**Mean nearest-neighbour distances of crystals that contain lead**

We calculated mean nearest-neighbour distances for 9 crystals that contain lead with r2SCAN+SOC, using the unnamed code, and put the results in the table below. Just to be clear, the mean atomic mass comes from the formula, not from the calculations.

| crystal | structure | mean atomic mass (u) | mean nearest-neighbour distance (Å) |
|---|---|---|---|
| HgPb2Te2Se | P-3m1 | 158 | 3.0785 |
| PbSe | rock salt | 143 | 3.0828 |
| In3Ru2Pb | Pmmm | 126 | 2.7596 |
| PbS | zinc blende | 120 | 2.8558 |
| Zn3PbTe2SeS | Cm | 96 | 2.5057 |
| PbF2 | fluorite | 82 | 2.5623 |
| HfTiPb2O6 | I4mm | 74 | 2.0470 |
| PbTiO3 | P4mm | 61 | 1.9793 |
| Li7Pb2 | Cmmm | 51 | 2.7670 |

The largest mean nearest-neighbour distance in the table belongs to PbSe, at 3.0828 Å, and the smallest to PbTiO3, at 1.9793 Å. In most cases, a crystal with a higher mean atomic mass also has a larger mean nearest-neighbour distance. Zn3PbTe2SeS and Li7Pb2 don't follow the trend. The mean atomic mass of Zn3PbTe2SeS is 96 u, that of Li7Pb2 51 u, yet Zn3PbTe2SeS has the smaller mean nearest-neighbour distance: 2.5057 Å against 2.7670 Å.